### The lattice parameter a and maximum zone-centre phonon frequency without LO shift of crystals with the Heusler structure

For this exercise, the lattice parameter a and maximum zone-centre phonon frequency without LO shift of 17 crystals with the Heusler structure were calculated with r2SCAN, using the unnamed plane-wave code, and collected in the table below.

<table>
<tr><th>crystal</th><th>a (Å)</th><th>max. phonon at Γ, no LO shift (cm⁻¹)</th></tr>
<tr><td>Ti2CrPt</td><td>6.141</td><td>282.2</td></tr>
<tr><td>Al2NiW</td><td>6.014</td><td>317.4</td></tr>
<tr><td>CrCo2Ge</td><td>5.688</td><td>276.1</td></tr>
<tr><td>Ta2CdMo</td><td>6.566</td><td>199.9</td></tr>
<tr><td>ZnCu2Ag</td><td>5.998</td><td>199.6</td></tr>
<tr><td>LiGa2Pd</td><td>6.108</td><td>354.5</td></tr>
<tr><td>Ta2ZnMo</td><td>6.402</td><td>212.7</td></tr>
<tr><td>MnAlRu2</td><td>5.947</td><td>341.4</td></tr>
<tr><td>Al2CuAg</td><td>6.170</td><td>239.8</td></tr>
<tr><td>LaInCu2</td><td>6.853</td><td>151.4</td></tr>
<tr><td>Ta2HgMo</td><td>6.576</td><td>196.8</td></tr>
<tr><td>MnNi2Ge</td><td>5.767</td><td>252.0</td></tr>
<tr><td>MnAlFe2</td><td>5.836</td><td>316.6</td></tr>
<tr><td>LiIn2Sn</td><td>7.353</td><td>150.0</td></tr>
<tr><td>Ti2NbPt</td><td>6.333</td><td>245.3</td></tr>
<tr><td>Ni2AgSn</td><td>6.122</td><td>204.2</td></tr>
<tr><td>MnCo2Ge</td><td>5.686</td><td>282.3</td></tr>
</table>

When the crystals were compared by lattice parameter a and by maximum zone-centre phonon frequency without LO shift, a larger lattice parameter a was mostly matched by a lower maximum zone-centre phonon frequency without LO shift. One exception was LiGa2Pd. Its lattice parameter a of 6.108 Å was larger than the 5.688 Å of CrCo2Ge, but its maximum zone-centre phonon frequency without LO shift of 354.5 cm⁻¹ was higher than the 276.1 cm⁻¹ of CrCo2Ge. Along the series Ta2ZnMo 212.7 cm⁻¹, Ta2CdMo 199.9 cm⁻¹, Ta2HgMo 196.8 cm⁻¹, where one element moved down its group, the maximum zone-centre phonon frequency without LO shift dropped steadily.